## Calculated mean nearest-neighbour distance, density of states near the Fermi level and surface energy of films with (110) faces

The table below lists the mean nearest-neighbour distance, density of states near the Fermi level and surface energy of 17 films with (110) faces, as I calculated them with PBEsol in GPAW 26.7.0.

| crystal | crystal structure | film | mean nearest-neighbour distance (Å) | DOS within 0.2 eV of the Fermi level (states/eV per atom) | surface energy (J/m²) |
|---|---|---|---|---|---|
| SiSn3(110) | I-42d | 11.2 Å | 2.7281 | 0.385 | 0.496 |
| AlWAs(110) | I4mm | 4.6 Å | 2.5508 | 0.893 | 1.806 |
| TiW4(110) | C2/m | 8.4 Å | 2.5805 | 0.838 | 3.715 |
| Ni2SiGe(110) | Pmm2 | 9.0 Å | 2.3225 | 0.271 | 0.968 |
| ScS(110) | rock salt | 14.6 Å | 2.5349 | 0.567 | 1.150 |
| MnCo2Si(110) | Heusler | 3.9 Å | 2.3529 | 0.916 | 2.476 |
| TiAlCoCu(110) | P4mm | 4.0 Å | 2.4024 | 0.853 | 1.826 |
| WGe2(110) | I4/mmm | 14.0 Å | 2.5997 | 0.592 | 1.963 |
| Ba3Sr(110) | Fm-3m | 13.7 Å | 4.1171 | 1.395 | 0.369 |
| MnGaCo2(110) | Heusler | 8.0 Å | 2.4019 | 0.993 | 2.478 |
| TiRu(110) | CsCl type | 12.9 Å | 2.5942 | 0.620 | 2.826 |
| Cs(110) | fcc | 10.7 Å | 5.2768 | 1.257 | 0.083 |
| In6CuAg(110) | C2/m | 7.8 Å | 2.7058 | 0.415 | 0.479 |
| Li3Au(110) | Fm-3m | 6.6 Å | 2.6203 | 0.383 | 0.749 |
| Al3CoNi2(110) | P4/mmm | 4.0 Å | 2.4613 | 0.872 | 2.096 |
| AlRu2Mo(110) | Heusler | 8.6 Å | 2.5328 | 0.700 | 2.424 |
| TaO2(110) | I4_1/amd | 7.1 Å | 1.9171 | 0.139 | 2.041 |

Knowing the density of states near the Fermi level of a crystal in this table tells little about its mean nearest-neighbour distance. In this table the highest density of states near the Fermi level belongs to Ba3Sr(110), with 1.395 states/eV per atom, and the lowest density of states near the Fermi level to TaO2(110), with 0.139 states/eV per atom.